Crystals that contain carbon: band gaps

For 16 crystals that contain carbon, the table gives the band gaps as calculated with HSE06+D3(BJ) in the unnamed plane-wave code. The crystal structures were relaxed beforehand with r2SCAN+D3(BJ), a different method from the one used for these values. The mean atomic mass follows from the chemical formula alone and did not need any calculation.

| crystal | band gap (eV) | mean atomic mass (u) |
|---|---|---|
| H7C14BrN2 (P-1) | 0.269 | 12 |
| H7C14N2Cl (P-1) | 0.321 | 10 |
| H7C14N2F (P-1) | 0.448 | 9 |
| H3Se2C4NO (P-1) | 1.320 | 22 |
| TeH5C9ClO (P-1) | 1.473 | 17 |
| H5SeC9ClO (P-1) | 1.834 | 14 |
| Te3H8C16 (P2_12_12_1) | 2.752 | 22 |
| H4C9N2O (C2/m) | 2.809 | 10 |
| H8SeC13 (P2/c) | 3.067 | 11 |
| AuC2N3 (Cmcm) | 3.154 | 44 |
| H8C13S (P2/c) | 3.200 | 9 |
| H8Se3C16 (P2_12_12_1) | 3.309 | 16 |
| AgCNO (Cm) | 3.746 | 37 |
| H8C16O3 (P2_12_12_1) | 3.768 | 9 |
| AgC2N3 (Cmcm) | 3.979 | 29 |
| CO2 (Pnma) | 8.454 | 15 |

In this table, no clear link between the band gap and the mean atomic mass can be seen. AgCNO and H8C16O3 have nearly the same band gap (3.746 eV and 3.768 eV), but clearly different values of mean atomic mass: 37 u and 9 u. These results say nothing about whether every crystal listed can actually be made. Some are known only on paper.